Table of minimum direct gap, electron affinity and mean nearest-neighbour distance for films that contain barium

The following table holds calculated values. It gives the minimum direct gap, electron affinity and mean nearest-neighbour distance for 14 films that contain barium. The calculations used r2SCAN in the unnamed plane-wave code.

| crystal | crystal structure | film | minimum direct gap (eV) | electron affinity (eV) | mean nearest-neighbour distance (Å) |
|---|---|---|---|---|---|
| BaSe2(010) | C2/c | 9.6 Å | 1.23 | 3.27 | 2.6794 |
| BaMg2As2(11-20) | P-3m1 | 6.7 Å | 1.33 | 2.90 | 2.7601 |
| Ba2HfSe4(100) | I4/mmm | 5.1 Å | 2.11 | 2.87 | 2.7608 |
| BaAgBi(11-20) | P6_3/mmc | 4.9 Å | 1.01 | 2.73 | 2.9779 |
| BaSrZn2S2O2(010) | Amm2 | 9.6 Å | 2.44 | 2.38 | 2.2004 |
| BaCaCu2O3(100) | – | 13 Å, Ca at the surface | 1.93 | 2.28 | 1.9567 |
| BaCdPF(100) | P4/nmm | 8.7 Å | 1.45 | 2.27 | 2.5684 |
| BaZnF4(010) | Cmc2_1 | 7.3 Å | 5.41 | 2.23 | 2.0958 |
| BaZn2P2(100) | I4/mmm | 4.0 Å | 1.55 | 2.03 | 2.4728 |
| Ba3Lu2O6(101) | I4/mmm | 4.2 Å | 3.10 | 1.23 | 2.2317 |
| BaSr2CaO4(11-20) | – | 8 Å, Ca at the surface | 2.46 | 1.10 | 2.3505 |
| BaZrO3(100) | I4/mcm | 6.0 Å | 4.16 | 0.87 | 2.1201 |
| BaSrO2(11-20) | – | 8 Å, Ba at the surface | 2.21 | 0.86 | 2.4039 |
| BaO(001) | rock salt | 8.2 Å | 2.55 | 0.78 | 2.6854 |

Among these crystals, the minimum direct gap is largest for BaZnF4(010) (5.41 eV). It is smallest for BaAgBi(11-20) (1.01 eV). Crystals with a larger electron affinity mostly have a smaller minimum direct gap. Compare BaZnF4(010) with BaSrO2(11-20). The electron affinity is larger for BaZnF4(010) (2.23 eV against 0.86 eV). The minimum direct gap is larger for BaZnF4(010) (5.41 eV against 2.21 eV). This runs against the tendency. The electron affinity is almost equal for BaCdPF(100) (2.27 eV) and BaZnF4(010) (2.23 eV). The minimum direct gap is not. It is 1.45 eV for BaCdPF(100) and 5.41 eV for BaZnF4(010).